### Crystals of the CsCl type: formation energy and maximum atomic spin moment

Below are the formation energy and maximum atomic spin moment for 6 crystals of the CsCl type. All values were calculated with vdW-DF-cx using SIESTA.

| crystal | formation energy (eV/atom) | max. spin moment of an atom (μB) |
|---|---|---|
| RuMo | 0.35 | 0.00 |
| CoRu | 0.35 | 1.28 |
| FeRu | 0.19 | 2.49 |
| FeNi | 0.10 | 2.79 |
| MnZn | 0.05 | 3.30 |
| MnNi | 0.04 | 3.40 |

A higher formation energy mostly goes with a smaller maximum atomic spin moment in this table. Averaged over the 3 crystals that contain ruthenium, the formation energy is 0.30 eV/atom, compared with 0.06 eV/atom for the rest.